For 10 crystals of space group R3m, we calculated the maximum zone-centre phonon frequency without LO shift, elastic constant C33 and volume per atom with PBEsol, using the unnamed code. The results are collected in the table that follows.

```
crystal      max. phonon at Γ, no LO shift (cm⁻¹)  C33 (GPa)  volume per atom (Å³)
Al3Ga2AsP4                                    463        163                20.794
Al2GaIn2As5                                   363        126                24.870
Ti7NbC4                                       728        307                13.120
TaWMoC2                                       666        486                11.827
ZrTi2NbN4                                     575        478                10.215
Ti7TaC4                                       740        311                13.090
AlGaSbP                                       378        134                24.271
Hg2TeSe                                       160         75                31.640
Zn4CdTeSe4                                    229        108                24.470
Zn5Te2Se2S                                    307        111                23.866
```

On the whole, the volume per atom and the elastic constant C33 move in opposite directions: where the volume per atom is larger, the elastic constant C33 is usually lower. Compare Al2GaIn2As5 and Zn4CdTeSe4: the volume per atom is larger for Al2GaIn2As5 (24.870 Å³, against 24.470 Å³), while the elastic constant C33 is higher (126 GPa, against 108 GPa). No crystal here exceeds TaWMoC2 in elastic constant C33, which reaches 486 GPa, and none falls below Hg2TeSe, at 75 GPa.